The bulk modulus, lattice parameter a and Young's modulus of crystals of space group Pmmm that contain platinum

The following table summarises calculated bulk modulus, lattice parameter a and Young's modulus for 10 crystals of space group Pmmm that contain platinum, obtained with PBEsol in the unnamed code.

```
crystal      bulk modulus (GPa)   a (Å)  Young's modulus (GPa)
MnFeNi5Pt                   220  3.5575                 277.90
VNiPt                       259  2.6564                 302.06
Nb3AgPtW3                   242  3.4216                 167.52
Al4NiPtIrRu                 212  3.0219                 241.32
ZnAgPt2                     195  2.8234                 135.65
Ta3AgPtW3                   256  3.4420                 207.27
AgPtW3Mo3                   282  3.9480                 314.30
TiPtSi2                     177  3.4889                 120.00
Zn2NiPt                     186  2.7775                 188.33
Ag3Pt                       153  2.8154                 121.63
```

Of the crystals listed, AgPtW3Mo3 has the highest bulk modulus (282 GPa), while the lowest bulk modulus belongs to Ag3Pt (153 GPa). In these crystals, a higher bulk modulus generally goes along with a higher Young's modulus.

A counterexample is provided by Nb3AgPtW3, whose bulk modulus of 242 GPa is higher than the 212 GPa of Al4NiPtIrRu, while its Young's modulus of 167.52 GPa is lower than that of Al4NiPtIrRu, which is 241.32 GPa. Another such case concerns Ta3AgPtW3 and MnFeNi5Pt. Of the two, Ta3AgPtW3 has the higher bulk modulus, 256 GPa as opposed to 220 GPa. Even so, its Young's modulus is lower, with 207.27 GPa for Ta3AgPtW3 and 277.90 GPa for MnFeNi5Pt. Comparing VNiPt with Ta3AgPtW3 is instructive here: their bulk modulus differs only slightly, 259 GPa against 256 GPa, while their Young's modulus is clearly different, 302.06 GPa against 207.27 GPa. For the 3 crystals that contain tungsten, the bulk modulus averages 260 GPa. The remaining entries average 200 GPa.